Calculated elastic constant C44, maximum zone-centre phonon frequency without LO shift and volume per atom for crystals of space group P-4m2

Calculated elastic constant C44, maximum zone-centre phonon frequency without LO shift and volume per atom of 8 crystals of space group P-4m2 (MACE-MPA-0, MACE).

| crystal | C44 (GPa) | max. phonon at Γ, no LO shift (cm⁻¹) | volume per atom (Å³) |
|---|---|---|---|
| GaInP2 | 46 | 326 | 23.7 |
| Mg4Te3Se | 18 | 274 | 32.3 |
| KYMgN2 | 6 | 460 | 21.1 |
| CeIn3Hg2Rh | 39 | 167 | 24.1 |
| TiIr2Mo5 | 49 | 226 | 15.2 |
| Mn2Co3Ni3 | 135 | 256 | 11.4 |
| GaAu2Sn2Sb | 1 | 137 | 25.0 |
| Nb2Al3Co3 | 75 | 371 | 13.8 |

At 135 GPa, the elastic constant C44 of Mn2Co3Ni3 is the highest elastic constant C44 in the table. At 1 GPa, that of GaAu2Sn2Sb is the lowest elastic constant C44. In most cases a crystal with a higher elastic constant C44 has a smaller volume per atom. CeIn3Hg2Rh is an exception: its elastic constant C44 is higher than that of KYMgN2 (39 GPa against 6 GPa), yet its volume per atom is larger (24.1 Å³ against 21.1 Å³).